The table lists the volume per atom, Debye temperature, Young's modulus and bulk modulus of 10 crystals that contain indium. We calculate all values with PET-OMat-S in UPET 0.3.1.

| crystal | structure | volume per atom (Å³) | elastic Debye temperature (K) | Young's modulus (GPa) | bulk modulus (GPa) |
|---|---|---|---|---|---|
| YIn2N3 | C2/c | 13.63 | 482 | 225 | 160 |
| AlInS3 | R3c | 19.93 | 363 | 91 | 80 |
| Ga2InP3 | Imm2 | 22.60 | 361 | 102 | 69 |
| AlInAs2 | Pmn2_1 | 26.33 | 290 | 79 | 57 |
| GaIn3SbP3 | Pmm2 | 27.08 | 265 | 71 | 53 |
| In2AsP | I-42d | 27.99 | 263 | 73 | 53 |
| In2B3Sb3As2 | Cm | 21.25 | 230 | 58 | 52 |
| InBSb2 | P-4m2 | 26.50 | 220 | 59 | 55 |
| Ga3InSb4 | P3m1 | 31.69 | 217 | 58 | 41 |
| In2NiSn | P4/mmm | 21.34 | 116 | 21 | 58 |

Most crystals follow one pattern here: the higher the Debye temperature, the higher the Young's modulus. The trend breaks for AlInS3 and Ga2InP3. Although the Debye temperature of AlInS3 is higher (363 K, compared with 361 K for Ga2InP3), the Young's modulus of AlInS3 is lower (91 GPa, compared with 102 GPa). The highest Young's modulus we find is that of YIn2N3, 225 GPa, and the lowest Young's modulus is that of In2NiSn, 21 GPa.